Listed below are 9 crystals of space group P4/mmm together with their Debye temperature, Fermi velocity and elastic constant C13. Each value comes from a calculation with r2SCAN in VASP 6.6.1.

| crystal | elastic Debye temperature (K) | mean Fermi velocity (×10⁵ m/s) | C13 (GPa) |
|---|---|---|---|
| ZrMoCN | 687.68 | 5.993 | 109 |
| Zr2BC | 617.29 | 7.032 | 91 |
| MgAl | 504.81 | 12.073 | 41 |
| CoNi | 479.49 | 4.567 | 157 |
| ZrAl | 426.57 | 5.270 | 82 |
| NiIr | 416.81 | 4.251 | 243 |
| TaNbSi2 | 390.30 | 5.956 | 51 |
| SnSF2 | 381.42 | 1.566 | 4 |
| NiPt2Sn | 302.79 | 2.358 | 167 |

The highest Fermi velocity in the table belongs to MgAl (12.073 ×10⁵ m/s), and the lowest belongs to SnSF2 (1.566 ×10⁵ m/s). In most cases, a higher Fermi velocity goes together with a higher Debye temperature. One exception: MgAl has a higher Fermi velocity than ZrMoCN (12.073 ×10⁵ m/s against 5.993 ×10⁵ m/s), while the Debye temperature of MgAl is lower (504.81 K against 687.68 K).